### Crystals that contain thallium: band gap and density

Here you will find 15 crystals that contain thallium, each with its band gap and density. None of these values are measured. They come from r2SCAN calculations run in GPAW.

| crystal | structure | band gap (eV) | density (g/cm³) |
|---|---|---|---|
| TlSbO3 | R-3 | 2.97 | 6.8 |
| SrTl2PbI6 | C2/m | 2.79 | 5.7 |
| Tl2IBr | P4/mmm | 2.11 | 6.3 |
| Tl3BiCl6 | Fm-3m | 1.72 | 4.8 |
| InTlS2 | I4/mcm | 1.18 | 6.1 |
| GaTl3S4 | I422 | 0.58 | 6.7 |
| Tl3Se3N | R3m | 0.16 | 7.7 |
| GaTlSeS | R3m | 0.15 | 7.0 |
| TlPd5As | P4/mmm | 0.00 | 11.6 |
| CsTlCl3 | cubic perovskite | 0.00 | 4.4 |
| TlSb2 | P6/mmm | 0.00 | 8.6 |
| TlCu2Te2 | I4/mmm | 0.00 | 7.8 |
| Li3TlSe3 | Pm-3m | 0.00 | 4.5 |
| LuYTl6 | P4/mmm | 0.00 | 11.9 |
| Y3TlP4 | Pm-3m | 0.00 | 5.3 |

The band gap and the density do not follow each other in any clear way here.